**A table of density, mean nearest-neighbour distance and formation energy for crystals that contain cobalt**

Calculations with SevenNet-0, carried out in SevenNet 0.13.0, give the density, mean nearest-neighbour distance and formation energy of the 10 crystals that contain cobalt listed below.

```
crystal     structure  density (g/cm³)  mean nearest-neighbour distance (Å)  formation energy (eV/atom)
CoCu          WC type              8.9                               2.4990                      0.1361
CoRu5           P-6m2             11.6                               2.6176                      0.0889
CoNiCu           I4mm              8.8                               2.4988                      0.0851
MnFeCo2Pt4       Pmm2             15.1                               2.5859                     −0.1487
YCo4Ni          P-6m2              7.7                               2.5101                     −0.1682
Ga3Co2          P-4c2              7.8                               2.3386                     −0.1890
MnCoAs4          P2/m              7.3                               2.3764                     −0.3271
Co3PdSiGe          Pm              8.7                               2.3485                     −0.3352
Al2CoCu        Pmc2_1              5.8                               2.4618                     −0.3971
CoNiSiGe           Pm              7.2                               2.3340                     −0.4070
```

In most cases, a crystal with a higher formation energy also has a larger mean nearest-neighbour distance. An exception to the tendency is found in Ga3Co2 and Al2CoCu, where the formation energy is higher for Ga3Co2 (−0.1890 eV/atom versus −0.3971 eV/atom) while the mean nearest-neighbour distance of Ga3Co2 is smaller (2.3386 Å versus 2.4618 Å). Among these crystals, the largest mean nearest-neighbour distance belongs to CoRu5 (2.6176 Å) and the smallest mean nearest-neighbour distance to CoNiSiGe (2.3340 Å).

It should be kept in mind that such calculations say nothing about whether every one of these crystals can be made. Some exist only on paper.